Calculations with PBEsol, carried out in VASP, give the elastic constant C11, bulk modulus and refractive index of the 10 crystals that contain fluorine listed below.

<table>
<tr><th>crystal</th><th>C11 (GPa)</th><th>bulk modulus (GPa)</th><th>long-wavelength refractive index</th></tr>
<tr><td>KSbF6 (Fm-3m)</td><td>42.1</td><td>16.0</td><td>1.290</td></tr>
<tr><td>LiMgAlF6 (P312)</td><td>162.7</td><td>90.9</td><td>1.432</td></tr>
<tr><td>CsGaF4 (I-4m2)</td><td>32.8</td><td>17.1</td><td>1.450</td></tr>
<tr><td>K2PdF4 (P4/mmm)</td><td>48.3</td><td>23.8</td><td>1.523</td></tr>
<tr><td>BaF2 (fluorite)</td><td>96.6</td><td>62.5</td><td>1.546</td></tr>
<tr><td>KZnF3 (cubic perovskite)</td><td>138.0</td><td>80.4</td><td>1.550</td></tr>
<tr><td>CsMgF3 (cubic perovskite)</td><td>110.7</td><td>71.5</td><td>1.579</td></tr>
<tr><td>BaHF (half-Heusler)</td><td>73.1</td><td>45.6</td><td>1.720</td></tr>
<tr><td>BaBrF (P4/nmm)</td><td>70.9</td><td>43.4</td><td>1.829</td></tr>
<tr><td>BaIF (P4/nmm)</td><td>61.0</td><td>33.8</td><td>1.976</td></tr>
</table>

No clear relation between bulk modulus and refractive index appears in this table.